# Calculated effective electron mass and band gap of crystals that contain scandium

The table lists effective electron mass and band gap for 8 crystals that contain scandium, calculated with vdW-DF in SIESTA. Structures: relaxed with r2SCAN prior to the calculations reported here. The mean atomic mass derives from the composition alone and was not part of the calculations.

| crystal | electron mass (mₑ) | band gap (eV) | mean atomic mass (u) |
|---|---|---|---|
| Sc3GaO6 (R3) | 1.9 | 4.339 | 30.06 |
| Sc5GaN6 (C2/m) | 0.3 | 0.385 | 31.55 |
| LaScAl2O6 (Imm2) | 1.8 | 3.693 | 33.38 |
| Sc3AlInN5 (Imm2) | 0.4 | 0.911 | 34.67 |
| ScInO3 (R3c) | 0.4 | 3.004 | 41.55 |
| ScInO3 (R32) | 0.4 | 3.112 | 41.55 |
| ScInN2 (P4/nmm) | 0.3 | 0.627 | 46.95 |
| ScCu3Se3 (R-3) | 1.1 | 0.868 | 67.50 |

A larger effective electron mass mostly goes with a larger band gap in this set. The tendency does not hold in every case. Compare ScCu3Se3 and ScInO3 (R3c): the former has the larger effective electron mass (1.1 mₑ against 0.4 mₑ), but its band gap is smaller (0.868 eV against 3.004 eV). The largest band gap in the table belongs to Sc3GaO6 (4.339 eV), the smallest band gap to Sc5GaN6 (0.385 eV). For the 4 entries that contain oxygen, the mean band gap is 3.537 eV, compared with 0.698 eV for all other entries.